Computed surface energy, ionisation energy, band gap and electron affinity of films that contain sulfur

Collected below are the surface energy, ionisation energy, band gap and electron affinity of 11 films that contain sulfur, obtained from r2SCAN+D4 calculations carried out with the unnamed code.

| crystal | crystal structure | film | surface energy (J/m²) | ionisation energy (eV) | band gap (eV) | electron affinity (eV) |
|---|---|---|---|---|---|---|
| Cu2SiS3(110) | Cmc2_1 | 5.4 Å | 0.5 | 5.5 | 0.950 | 4.6 |
| Ag2S3(100) | Fdd2 | 12.0 Å | 0.6 | 5.6 | 1.184 | 4.4 |
| InAg2BS4(100) | I-4 | 5.5 Å | 0.6 | 5.6 | 1.291 | 4.3 |
| CaCu2S2(11-20) | P-3m1 | 7.7 Å | 0.8 | 4.0 | 1.597 | 2.4 |
| AgGaS2(110) | I-42d | 18.0 Å | 0.6 | 6.2 | 1.941 | 4.2 |
| In2S3(10-10) | R-3c | 7.6 Å | 0.4 | 6.6 | 1.952 | 4.7 |
| CdS(10-10) | wurtzite | 7.1 Å | 0.5 | 6.2 | 2.023 | 4.2 |
| Zn2Cd2SeS3(11-20) | R3m | 10.0 Å | 0.5 | 6.1 | 2.144 | 4.0 |
| ZnBe3TeSe2S(010) | Cm | 11.4 Å | 0.8 | 6.1 | 2.153 | 3.9 |
| KAuS(100) | Cmcm | 9.4 Å | 0.3 | 4.4 | 2.420 | 2.0 |
| MgCdS2(11-20) | P3m1 | 6.0 Å | 0.6 | 6.4 | 3.058 | 3.4 |

The electron affinity ranges from 2.0 eV for KAuS(100) to 4.7 eV for In2S3(10-10). Crystals with a larger electron affinity tend to have a smaller band gap. A comparison of In2S3(10-10) with InAg2BS4(100) runs the other way. With 4.7 eV against 4.3 eV, the electron affinity of In2S3(10-10) is larger, while its band gap, 1.952 eV against 1.291 eV, is larger. In the case of CdS(10-10) and CaCu2S2(11-20), the trend fails as well. With 4.2 eV, the electron affinity of CdS(10-10) is larger than that of CaCu2S2(11-20) (2.4 eV), whereas the band gap of CdS(10-10), at 2.023 eV, is larger than the 1.597 eV of CaCu2S2(11-20).